Young's modulus, volume per atom and Poisson's ratio for crystals of two elements

For 7 crystals of two elements, the Young's modulus, volume per atom and Poisson's ratio were calculated with r2SCAN+D3(BJ) in the unnamed plane-wave code. The values are given below.

| crystal | Young's modulus (GPa) | volume per atom (Å³) | Poisson's ratio |
|---|---|---|---|
| PtS2 (Pa-3) | 146.0 | 16.6 | 0.3405 |
| NiSe2 (P6_3mc) | 59.8 | 18.5 | 0.3326 |
| HgI2 (P4_2/nmc) | 14.3 | 40.9 | 0.3265 |
| NbS2 (Cmcm) | 64.6 | 19.6 | 0.2991 |
| ZnS (P6_222) | 116.0 | 17.5 | 0.2854 |
| NiS2 (P6_3mc) | 73.1 | 16.1 | 0.2784 |
| P2Te3 (C2/m) | 58.9 | 25.8 | 0.2299 |

Volume per atom: maximum for HgI2 (40.9 Å³), minimum for NiS2 (16.1 Å³). A larger volume per atom tends to go with a lower Young's modulus, though not in every case. PtS2 and NiS2 run against this. PtS2 has the larger volume per atom (16.6 Å³ against 16.1 Å³), but its Young's modulus, 146.0 GPa, is higher than the 73.1 GPa of NiS2. Mean volume per atom: 17.5 Å³ for the 4 crystals that contain sulfur, 28.4 Å³ for all others.